**Calculated elastic constant C12, lattice parameter a, elastic constant C11 and minimum optical phonon frequency of crystals with the fluorite structure**

Calculated elastic constant C12, lattice parameter a, elastic constant C11 and minimum optical phonon frequency (method SevenNet-0, code SevenNet) are tabulated for 11 crystals with the fluorite structure.

| crystal | C12 (GPa) | a (Å) | C11 (GPa) | min. optical phonon at Γ (cm⁻¹) |
|---|---|---|---|---|
| BaF2 | 45 | 6.27 | 97.13 | 167.9 |
| RuSi2 | 159 | 5.69 | 112.97 | 161.7 |
| CoRh2 | 125 | 5.63 | 203.59 | 151.3 |
| CaF2 | 40 | 5.52 | 141.93 | 203.5 |
| CdF2 | 59 | 5.48 | 146.55 | 184.9 |
| NiSi2 | 140 | 5.44 | 167.45 | 210.3 |
| CoNi2 | 144 | 5.38 | 143.47 | 179.3 |
| CoSi2 | 148 | 5.36 | 160.44 | 214.7 |
| ZrO2 | 116 | 5.15 | 445.28 | 189.2 |
| HfO2 | 117 | 5.07 | 481.90 | 209.7 |
| MgF2 | 34 | 5.01 | 229.80 | 171.4 |

In the table, MgF2 has the smallest lattice parameter a, 5.01 Å, and BaF2 the largest, 6.27 Å. Where the elastic constant C11 is higher, the lattice parameter a is usually smaller. CoRh2 and CoNi2 do not follow this: CoRh2 has the higher elastic constant C11 (203.59 GPa against 143.47 GPa), but its lattice parameter a is larger (5.63 Å against 5.38 Å).